The table lists the distance to the site's neighbours, change in volume per atom and gap between filled and empty levels of 10 point defects in crystals that contain oxygen. All values were calculated with r2SCAN in the unnamed plane-wave code.

| crystal | crystal structure | defect | mean distance to neighbours (Å) | change in volume (%) | gap between filled and empty levels (eV) |
|---|---|---|---|---|---|
| Na2Be2O3 | P2_1/c | Hg-doped, cell of 28 atoms | 2.447 | 3.738 | 0.07 |
| SrZrO3 | Pnma | Se-doped, cell of 40 atoms | 2.503 | 3.603 | 3.43 |
| Sr3V2O8 | R-3m | Ta-doped, cell of 26 atoms | 1.836 | 3.037 | 4.13 |
| Cd5S4O | I-4m2 | Te-doped, cell of 30 atoms | 2.768 | 2.232 | 1.01 |
| K2TaSbO6 | P4/mmm | 8.33% N | 2.038 | 1.486 | 0.00 |
| GaAgO2 | R-3m | 14.3% Hg | 2.233 | 1.437 | 0.00 |
| LiO | P6_3/mmc | Zn-doped, cell of 72 atoms | 2.097 | 1.046 | 0.16 |
| YTaO4 | C2/c | Ca-doped, cell of 24 atoms | 2.421 | 0.733 | 0.00 |
| LiNbO3 | R3c | Fe-doped, cell of 40 atoms | 2.107 | 0.586 | 0.00 |
| Y2Si2O7 | C2/m | 16.7% Sc | 2.128 | -2.340 | 5.46 |

No clear trend connects the change in volume per atom with the gap between filled and empty levels in this set.